# Table of band gaps for crystals that contain oxygen

This table covers 8 crystals that contain oxygen. It gives their band gaps, calculated with PBE. The program was CP2K. The geometries come from an earlier relaxation with r2SCAN. The mean atomic mass is not a calculated result. It follows from the formula.

| crystal | mean atomic mass (u) | band gap (eV) |
|---|---|---|
| SiO2 (I-42d) | 20 | 6.6 |
| TiSiO4 (Cmc2_1) | 23 | 4.0 |
| Ca4PdO6 (R-3c) | 33 | 1.8 |
| TaNb3O10 (Pm) | 44 | 2.7 |
| KLaHfTiO6 (F-43m) | 50 | 2.3 |
| In2O3 (R-3c) | 56 | 1.1 |
| WMoO4 (Cmmm) | 57 | 0.0 |
| IrWO6 (P4/mmm) | 59 | 0.0 |

As a rule, the band gap is smaller where the mean atomic mass is higher. The rule is not strict. Compare TaNb3O10 and Ca4PdO6. The mean atomic mass of TaNb3O10 is higher: 44 u against 33 u. But its band gap is larger: 2.7 eV against 1.8 eV.